**Mean nearest-neighbour distance, minimum direct gap and density computed for crystals that contain tin**

Table 1 gives calculated values of mean nearest-neighbour distance, minimum direct gap and density for 9 crystals that contain tin. The calculations used PBEsol and were run in VASP. The mean atomic mass is included for reference. It is obtained from the formula rather than computed.

| crystal | structure | mean nearest-neighbour distance (Å) | minimum direct gap (eV) | density (g/cm³) | mean atomic mass (u) |
|---|---|---|---|---|---|
| TiSiSn2O8 | P3m1 | 1.74 | 3.022 | 2.5 | 36.8 |
| K2Sn2O3 | I2_13 | 2.28 | 1.115 | 4.2 | 51.9 |
| CaTi2SnO6 | P4mm | 1.96 | 2.506 | 4.7 | 35.1 |
| Sn2SO5 | C2/m | 1.77 | 2.733 | 5.0 | 43.7 |
| SnSeS | Cm | 2.62 | 0.379 | 5.1 | 76.6 |
| Zr3SnO8 | R-3 | 2.08 | 3.618 | 6.3 | 43.4 |
| Ti2SnPbO6 | P4mm | 1.97 | 2.112 | 6.6 | 51.8 |
| Hf3Sn3N8 | R3 | 2.04 | 1.177 | 7.9 | 71.7 |
| YbWSnO6 | P4mm | 1.98 | 0.855 | 7.9 | 63.5 |

Where the mean atomic mass is higher, the minimum direct gap is usually smaller. One exception concerns Zr3SnO8 and CaTi2SnO6. Of the two, Zr3SnO8 has the higher mean atomic mass, at 43.4 u compared with 35.1 u. Its minimum direct gap of 3.618 eV is nevertheless larger than the 2.506 eV found for CaTi2SnO6. At 3.618 eV, the minimum direct gap of Zr3SnO8 is the largest in the set. At 0.379 eV, that of SnSeS is the smallest.